We used VASP with r2SCAN to calculate the band gaps of 12 crystals of space group Cm. The table shows the values. Structural relaxation had been done with r2SCAN+rVV10 before these calculations. The mean atomic mass follows directly from the formula and was not calculated.

```
crystal,mean atomic mass (u),band gap (eV)
Al2B4AsN5,20.18,0.000
Al2B4PN5,16.52,0.000
AlBAsN,31.68,0.000
Al2B4SbN5,24.08,0.000
Al3AsSeS2,42.71,0.000
Au3AsSeS2,115.56,0.468
W3Te5O,133.95,0.935
W3Te5S,135.73,0.975
WMoTe4,131.70,0.996
W3Te5Se,140.94,1.044
Tl3AsSeS2,118.74,1.150
GeSn3O4,61.59,1.667
```

Where the mean atomic mass is higher, the band gap is usually larger too. W3Te5O and GeSn3O4 go against this tendency. The mean atomic mass of W3Te5O is higher (133.95 u against 61.59 u), yet its band gap is smaller (0.935 eV against 1.667 eV). W3Te5S and Tl3AsSeS2 are also an exception. W3Te5S has the higher mean atomic mass (135.73 u against 118.74 u), yet its band gap is smaller (0.975 eV against 1.150 eV). Crystals that contain aluminium (5 of them) have a mean band gap of 0.000 eV, compared with 1.034 eV for the others. Some of these crystals exist only on paper. The calculations do not show whether all of them can be made.